Crystals that contain tantalum: calculated elastic constant C11 and formation energy

The table below lists the elastic constant C11 and formation energy of 8 crystals that contain tantalum. All values were calculated with SevenNet-l3i5 in SevenNet 0.13.0.

```
crystal            C11 (GPa)  formation energy (eV/atom)
LiTaO3 (R-3c)         274.68                       -2.70
LiTa2AgO6 (R3)        183.44                       -2.33
TaNbAg2O6 (Fm-3m)     385.49                       -1.85
TaAg2SbO6 (R-3)       281.94                       -1.45
TaC (rock salt)       661.14                       -0.63
Ta5AlSiC3 (R3m)       285.89                       -0.59
Ta3W3C2N (P3)         330.05                       -0.34
TaNbPC (P-6m2)        249.06                       -0.18
```

In this table, elastic constant C11 and formation energy show no clear relation to each other.